For 9 crystals of space group Ama2 that contain germanium, Quantum ESPRESSO calculations at the PBEsol level give the lattice parameter b, volume per atom and lattice parameter c shown below.

```
crystal      b (Å)  volume per atom (Å³)    c (Å)
SiGe         11.07                 21.27   7.8378
CuAgHgGeTe4   8.78                 29.92  11.9169
CdCu2GeTe4    8.64                 28.36  12.1106
CuAgHgGeSe4   8.19                 24.43  11.0825
CuAgHgGeS4    7.82                 21.17  10.6389
Cu2HgGeS4     7.55                 19.76  10.6440
CdCu2GeS4     7.54                 19.63  10.4514
ZnCu2GeS4     7.42                 18.43  10.3780
MgGePb2N4     7.01                 15.28   9.3556
```

The volume per atom is mostly larger where the lattice parameter b is larger. SiGe and CdCu2GeTe4 break the pattern. The lattice parameter b of SiGe is larger (11.07 Å against 8.64 Å), but its volume per atom is smaller (21.27 Å³ against 28.36 Å³). The 4 entries that contain sulfur average 7.58 Å in lattice parameter b, against 8.74 Å for all other entries. The largest lattice parameter b belongs to SiGe (11.07 Å), the smallest to MgGePb2N4 (7.01 Å). Replacing one element by its heavier group neighbours raises the lattice parameter b each time: CuAgHgGeS4 7.82 Å, CuAgHgGeSe4 8.19 Å, CuAgHgGeTe4 8.78 Å.